The maximum atomic spin moment, formation energy and volume per atom in the following table were computed in VASP with PBE, for 8 crystals that contain lanthanum.

```
crystal     structure  max. spin moment of an atom (μB)  formation energy (eV/atom)  volume per atom (Å³)
La5Al2Co3       I2_13                              0.00                       −0.26                 23.54
La3Ga2Co2        Pbcm                              0.00                       −0.40                 22.35
LaCrGa         P2_1/c                              3.38                       −0.06                 23.14
La2VCrO6       P4/mmm                              2.62                       −2.80                 11.93
La3NiIr8     P6_3/mmc                              0.00                       −0.56                 18.42
La2AlCo2B2       C2/c                              0.00                       −0.26                 16.22
La2Ni3Si2      P2_1/c                              0.00                       −0.70                 18.61
La2Co12P7         P-6                              0.84                       −0.74                 12.54
```

- The volume per atom ranges from 11.93 Å³ for La2VCrO6 to 23.54 Å³ for La5Al2Co3.
- As a rule, a higher formation energy goes with a larger volume per atom in this table, with some exceptions.
- This does not hold for La2AlCo2B2 and La2Ni3Si2. Although La2AlCo2B2 has a higher formation energy, −0.26 eV/atom against −0.70 eV/atom, its volume per atom of 16.22 Å³ is smaller than the 18.61 Å³ of La2Ni3Si2.